**Computed density and lattice parameter a of crystals of space group P4/nmm**

We calculated density and lattice parameter a for 6 crystals of space group P4/nmm. The method was RPBE. The program was VASP 6.6.1. The results are listed below. Mean atomic masses were not calculated by the method. They are taken from the formula.

```
crystal,mean atomic mass (u),density (g/cm³),a (Å)
AlCo,42.96,5.56,3.05
ScAlN2,24.99,4.00,3.12
TiCu,55.71,6.21,3.16
HfTiC2,62.59,8.91,3.22
AlCu,45.26,5.30,3.28
CoNiSi4,38.33,4.82,3.82
```

The lattice parameter a ranges from 3.05 Å for AlCo to 3.82 Å for CoNiSi4. The mean atomic masses and the lattice parameters a in this table are not clearly related. For the 3 crystals that contain aluminium, the lattice parameter a averages 3.15 Å. For all others it averages 3.40 Å.